# Crystals that contain sulfur: band gaps

The table lists the band gaps of 10 crystals that contain sulfur, calculated with r2SCAN in Quantum ESPRESSO 7.5. All structures had been relaxed with PBE prior to these calculations. Mean atomic mass is determined by the formula and was not computed.

| crystal | structure | band gap (eV) | mean atomic mass (u) |
|---|---|---|---|
| Li5CuSO2 | P4/mmm | 2.7 | 18.0 |
| KS | P-62m | 1.7 | 35.6 |
| MnS2 | Pnnm | 0.0 | 39.7 |
| TiS | NiAs type | 0.0 | 40.0 |
| NaNbS2 | P6_3/mmc | 0.8 | 45.0 |
| ZnS | rock salt | 0.2 | 48.7 |
| BaTiS3 | P6_3/mmc | 0.0 | 56.3 |
| Rb2S | antifluorite | 2.2 | 67.7 |
| Cs2MnS2 | Ibam | 2.3 | 77.0 |
| Hf2SN2 | P6_3/mmc | 1.0 | 83.4 |

The data give no consistent trend linking mean atomic mass to band gap.